Using VASP 6.6.1, the minimum direct gaps of the 8 crystals of space group Cm collected in this table were computed with LAK. Structural relaxation had been carried out separately with r2SCAN+D3(BJ), prior to the calculations reported here. As for the mean atomic mass, it is fixed by the formula and does not depend on the calculations. These calculations do not establish that all of the crystals can be made, and some of them exist only on paper.

```
crystal	minimum direct gap (eV)	mean atomic mass (u)
GeSnBi4Te8	0.324	146.29
BiSbTe2Se	0.563	132.98
Zr2HfSnSe8	0.895	92.62
Mo4TeSe4S3	1.107	76.96
Zr2HfSnS8	1.466	61.34
WMo2Se3S3	1.565	78.76
Mo4Se5S3	1.636	72.90
Pt2Sn2SeS7	1.789	77.58
```

There is a general tendency for the minimum direct gap to be smaller where the mean atomic mass is higher. One deviation concerns Pt2Sn2SeS7 and Zr2HfSnS8, where the mean atomic mass is higher for Pt2Sn2SeS7 (77.58 u, compared with 61.34 u for Zr2HfSnS8) but the minimum direct gap of Pt2Sn2SeS7 (1.789 eV) is larger than that of Zr2HfSnS8 (1.466 eV).

Among these crystals, Pt2Sn2SeS7 has the largest minimum direct gap, 1.789 eV, and GeSnBi4Te8 the smallest minimum direct gap, 0.324 eV. Despite nearly equal mean atomic mass (76.96 u for Mo4TeSe4S3, 77.58 u for Pt2Sn2SeS7), these two crystals differ clearly in minimum direct gap (1.107 eV and 1.789 eV).